Data on films that contain oxygen: maximum atomic spin moment and electron affinity

The table lists the maximum atomic spin moment and electron affinity of 6 films that contain oxygen, calculated with r2SCAN+rVV10 in the unnamed plane-wave code. The crystal structures were relaxed beforehand with r2SCAN.

| crystal | crystal structure | film | max. spin moment of an atom (μB) | electron affinity (eV) |
|---|---|---|---|---|
| TaCrO4(110) | I4_1md | 7.0 Å | 2.4 | 5.1 |
| NbNiO4(001) | P2/c | 5.0 Å | 0.8 | 6.5 |
| Mg4NiO5(100) | C2/m | 17.1 Å | 1.7 | 4.3 |
| Ba2FeBiO6(110) | Fm-3m | 8.7 Å | 4.0 | 4.1 |
| NbVO4(110) | I4_1md | 9.4 Å | 1.5 | 5.2 |
| CrIn2TeO8(010) | Cmmm | 3.4 Å | 1.9 | 6.1 |

The maximum atomic spin moment and the electron affinity tend to move in opposite directions: a larger maximum atomic spin moment usually goes with a smaller electron affinity. TaCrO4(110) departs from this pattern relative to Mg4NiO5(100). Its maximum atomic spin moment is larger, 2.4 μB against 1.7 μB, while its electron affinity is larger, 5.1 eV against 4.3 eV. Of all entries, NbNiO4(001) has the largest electron affinity (6.5 eV) and Ba2FeBiO6(110) the smallest (4.1 eV).